Here you will find 11 crystals of two elements with their elastic constant C11 and transverse speed of sound, each value calculated using PET-MAD-S 1.6 as implemented in UPET.

```
crystal	C11 (GPa)	transverse speed of sound (km/s)
CdPt3 (Cu3Au type)	225.24	1.693
SrLa (WC type)	30.45	1.456
HfRu (CsCl type)	322.32	2.509
TaP (P-62m)	180.50	2.289
HfOs (CsCl type)	406.53	2.476
NbB2 (P6/mmm)	430.42	4.873
V3Pd2 (I4/mmm)	228.51	2.490
NaBr (rock salt)	47.62	2.051
Zn2Au3 (R-3m)	119.14	1.057
CuCl (zinc blende)	67.95	1.518
ScAg (CsCl type)	107.79	2.380
```

Crystals with a higher transverse speed of sound tend to have a higher elastic constant C11 as well, though the trend has exceptions. The trend does not hold for NaBr compared with Zn2Au3. Although NaBr has the higher transverse speed of sound, 2.051 km/s against 1.057 km/s, its elastic constant C11 of 47.62 GPa is lower than the 119.14 GPa of Zn2Au3. Although the transverse speed of sound of HfOs (2.476 km/s) nearly matches that of V3Pd2 (2.490 km/s), the elastic constant C11 of HfOs is 406.53 GPa, well away from the 228.51 GPa of V3Pd2. The transverse speed of sound spans a range from 1.057 km/s for Zn2Au3 up to 4.873 km/s for NbB2, which mark the lowest and highest values in the set.